# Band gaps of crystals of space group I-42m that contain selenium

The following 6 crystals of space group I-42m that contain selenium are listed with their band gaps, as calculated in GPAW with r2SCAN. Geometry relaxation was done separately, with PBE. The mean atomic mass is not a calculated result. It follows from the formula.

<table>
<tr><th>crystal</th><th>band gap (eV)</th><th>mean atomic mass (u)</th></tr>
<tr><td>BaLi2SnSe4</td><td>1.960</td><td>73.23</td></tr>
<tr><td>Au3AsSe4</td><td>0.000</td><td>122.71</td></tr>
<tr><td>Ga2FeSe4</td><td>0.367</td><td>73.03</td></tr>
<tr><td>Cu3AsSe4</td><td>0.000</td><td>72.68</td></tr>
<tr><td>MnGa2Se4</td><td>1.086</td><td>72.90</td></tr>
<tr><td>ScZn2CuSe4</td><td>1.582</td><td>69.39</td></tr>
</table>

Sorting by band gap gives no clear pattern in mean atomic mass.